Results for crystals of space group Cm that contain nitrogen: maximum zone-centre phonon frequency without LO shift, estimated Vickers hardness and Poisson's ratio

We calculate maximum zone-centre phonon frequency without LO shift, estimated Vickers hardness and Poisson's ratio for 12 crystals of space group Cm that contain nitrogen with MACE-MPA-0, using MACE, and list them below.

| crystal | max. phonon at Γ, no LO shift (cm⁻¹) | estimated Vickers hardness (GPa) | Poisson's ratio |
|---|---|---|---|
| AlGa5N6 | 708.0 | 15 | 0.2342 |
| Al2Ga3InN6 | 730.2 | 15 | 0.2504 |
| AlGa4InN6 | 688.7 | 14 | 0.2485 |
| Al3GaIn2N6 | 745.9 | 13 | 0.2697 |
| Al4PN3 | 639.4 | 11 | 0.2929 |
| Ga6PN5 | 552.6 | 10 | 0.2454 |
| AlGaPN | 613.7 | 7 | 0.3054 |
| Al2Ga4P3N3 | 583.0 | 6 | 0.2997 |
| AlGa3InAs4N | 465.5 | 5 | 0.3035 |
| Al4As2PN | 567.0 | 5 | 0.3440 |
| GaIn5As3N3 | 444.2 | 4 | 0.3572 |
| GaIn5As5N | 447.9 | 3 | 0.3222 |

Of all entries, Al3GaIn2N6 has the highest maximum zone-centre phonon frequency without LO shift, 745.9 cm⁻¹, and GaIn5As3N3 the lowest, 444.2 cm⁻¹. Crystals with a higher estimated Vickers hardness tend to have a higher maximum zone-centre phonon frequency without LO shift as well.

Exceptions exist, among them AlGa5N6 and Al3GaIn2N6. The estimated Vickers hardness of AlGa5N6 is higher (15 GPa versus 13 GPa), while its maximum zone-centre phonon frequency without LO shift is lower (708.0 cm⁻¹ versus 745.9 cm⁻¹). Averaged over the 4 crystals that contain arsenic, the maximum zone-centre phonon frequency without LO shift is 481.1 cm⁻¹. The others average 657.7 cm⁻¹. The calculations say nothing about whether all these crystals can be made, and some of them are known only on paper.